# Electron affinity, minimum direct gap and ionisation energy of films that contain indium

The table lists the electron affinity, minimum direct gap and ionisation energy of 13 films that contain indium, calculated with LDA in VASP 6.6.1. Structures had been relaxed with PBE before these calculations.

| crystal | crystal structure | film | electron affinity (eV) | minimum direct gap (eV) | ionisation energy (eV) |
|---|---|---|---|---|---|
| Sc4InN5(001) | I4/m | 4.5 Å | 2.898 | 1.37 | 4.266 |
| Y2ScInN4(100) | I-4m2 | 9.6 Å | 2.931 | 1.05 | 3.984 |
| YScAlInN4(010) | Cm | 8.8 Å | 3.208 | 1.28 | 4.486 |
| YSc3In3Bi2N9(010) | – | 7 Å, Bi at the surface | 3.450 | 0.59 | 4.042 |
| KInTe2(101) | I4/mcm | 11.3 Å | 3.816 | 1.32 | 5.008 |
| InAs(10-10) | wurtzite | 3.8 Å | 4.082 | 1.29 | 5.311 |
| LiInTe2(110) | I-42d | 9.2 Å | 4.238 | 1.56 | 5.796 |
| Al2InP3(11-20) | P3m1 | 8.0 Å | 4.399 | 1.53 | 5.767 |
| InSb(110) | zinc blende | 14.1 Å | 4.409 | 0.32 | 4.727 |
| ScInS3(010) | Cm | 3.8 Å | 4.560 | 2.02 | 6.584 |
| InAlN2(010) | Pmc2_1 | 11.6 Å | 4.566 | 1.04 | 5.442 |
| GaInN2(010) | Pmc2_1 | 11.8 Å | 5.002 | 0.46 | 5.463 |
| InHO2(100) | Pmn2_1 | 11.7 Å | 5.321 | 1.39 | 6.702 |

InHO2(100) has the largest electron affinity in the table (5.321 eV), Sc4InN5(001) the smallest electron affinity (2.898 eV). Electron affinity and ionisation energy tend to rise together: a larger electron affinity mostly means a higher ionisation energy. The tendency fails for InAlN2(010) compared with LiInTe2(110): electron affinity 4.566 eV against 4.238 eV, yet ionisation energy 5.442 eV against 5.796 eV, so its ionisation energy is lower despite its larger electron affinity. The same reversal holds for InSb(110) relative to InAs(10-10): a larger electron affinity (4.409 eV against 4.082 eV) together with a lower ionisation energy (4.727 eV against 5.311 eV). Crystals that contain yttrium (3 in the table) average 3.196 eV in electron affinity, the remaining ones 4.329 eV.